## Results for crystals of the CdI2 type that contain aluminium: minimum optical phonon frequency and lattice parameter c

The table lists minimum optical phonon frequency and lattice parameter c for 7 crystals of the CdI2 type that contain aluminium, calculated with PET-OMat-S in UPET.

```json
[
  {"crystal": "Al2Cd", "min. optical phonon at Γ (cm⁻¹)": 47, "c (Å)": 7.52},
  {"crystal": "MgAl2", "min. optical phonon at Γ (cm⁻¹)": 122, "c (Å)": 7.12},
  {"crystal": "Al2Ga", "min. optical phonon at Γ (cm⁻¹)": 60, "c (Å)": 7.01},
  {"crystal": "ZnAl2", "min. optical phonon at Γ (cm⁻¹)": 94, "c (Å)": 6.83},
  {"crystal": "Al2Pt", "min. optical phonon at Γ (cm⁻¹)": 113, "c (Å)": 6.21},
  {"crystal": "Al2Co", "min. optical phonon at Γ (cm⁻¹)": 163, "c (Å)": 6.09},
  {"crystal": "Al2Ni", "min. optical phonon at Γ (cm⁻¹)": 159, "c (Å)": 6.07}
]
```

Crystals with a larger lattice parameter c mostly have a lower minimum optical phonon frequency. Compare MgAl2 (lattice parameter c 7.12 Å, minimum optical phonon frequency 122 cm⁻¹) with ZnAl2 (lattice parameter c 6.83 Å, minimum optical phonon frequency 94 cm⁻¹). Here the crystal with the larger lattice parameter c has the higher minimum optical phonon frequency. The largest value of lattice parameter c is found for Al2Cd, the smallest for Al2Ni. The two values are 7.52 Å and 6.07 Å.